For 9 crystals of space group Immm that contain silicon, we calculated the densities of states near the Fermi level with PBEsol in VASP, and the results are listed in the table. Keep in mind that the structures were not relaxed with the same method: the relaxation was done with PBE. One column is not a result of the calculations at all: the mean atomic mass is given by the formula.

\begin{tabular}{lrr}
\hline
crystal & DOS within 0.2 eV of the Fermi level (states/eV per atom) & mean atomic mass (u) \\
\hline
TiNbSi2 & 0.49 & 49 \\
Co2RuSi6 & 0.46 & 43 \\
NiRu2Si6 & 0.36 & 48 \\
Co2IrSi6 & 0.36 & 53 \\
Nb2MoSi6 & 0.30 & 50 \\
Co2PtSi6 & 0.30 & 53 \\
Ta2MoSi6 & 0.28 & 70 \\
Ru2MoSi6 & 0.26 & 52 \\
W2MoSi6 & 0.09 & 70 \\
\hline
\end{tabular}

Compare mean atomic mass and density of states near the Fermi level and you find that the higher the mean atomic mass, the lower the density of states near the Fermi level, in most but not all cases. A counterexample is Co2IrSi6, which has a higher mean atomic mass than Nb2MoSi6 (53 u against 50 u) and still a density of states near the Fermi level that is higher (0.36 states/eV per atom against 0.30 states/eV per atom). Among the crystals that contain molybdenum, of which there are 4, the density of states near the Fermi level averages 0.23 states/eV per atom. The rest of the table averages 0.39 states/eV per atom.